**Crystals of space group P3m1 that contain sulfur compared by Young's modulus, elastic constant C11 and volume per atom**

Here you will find 19 crystals of space group P3m1 that contain sulfur, each with its Young's modulus, elastic constant C11 and volume per atom as calculated in the unnamed plane-wave code at the PBEsol level.

| crystal | Young's modulus (GPa) | C11 (GPa) | volume per atom (Å³) |
|---|---|---|---|
| Cd4Te2SeS | 38.93 | 66.81 | 30.1 |
| Pb3TeSeS | 74.37 | 89.97 | 29.0 |
| Hg3TeS2 | 37.35 | 73.84 | 28.2 |
| Hg6TeSeS4 | 38.39 | 73.44 | 27.3 |
| Hg2SeS | 40.81 | 75.94 | 27.1 |
| Mg4TeSe2S | 37.63 | 66.63 | 26.8 |
| Cd5HgSe3S3 | 44.17 | 82.82 | 26.5 |
| Hg4SeS3 | 41.60 | 78.61 | 26.2 |
| MgCd3Se2S2 | 44.22 | 77.75 | 25.8 |
| Cd4SeS3 | 46.13 | 82.59 | 25.5 |
| MgCdSeS | 43.24 | 76.53 | 25.3 |
| CdSn2Se2S | 65.82 | 96.35 | 24.1 |
| MgHgS2 | 44.22 | 82.60 | 23.9 |
| Zn2Cd4SeS5 | 54.29 | 91.81 | 23.3 |
| Zn3Cd3Se2S4 | 59.33 | 92.41 | 23.0 |
| Zn3CdSe2S2 | 68.53 | 101.52 | 22.1 |
| Zn2CdHgS4 | 61.66 | 93.41 | 22.0 |
| Zn3TeS2 | 77.31 | 111.26 | 22.0 |
| Zn6TeSeS4 | 80.63 | 113.47 | 21.1 |

Crystals with a higher elastic constant C11 mostly have a higher Young's modulus as well. It does not hold for Zn2CdHgS4 and Pb3TeSeS. Here the crystal with the higher elastic constant C11, Zn2CdHgS4 (93.41 GPa against 89.97 GPa), is also the one whose Young's modulus is lower (61.66 GPa against 74.37 GPa). On average, the elastic constant C11 comes to 100.65 GPa for the 6 crystals that contain zinc and to 78.76 GPa for the remaining ones. The elastic constant C11 ranges from 66.63 GPa for Mg4TeSe2S up to 113.47 GPa for Zn6TeSeS4.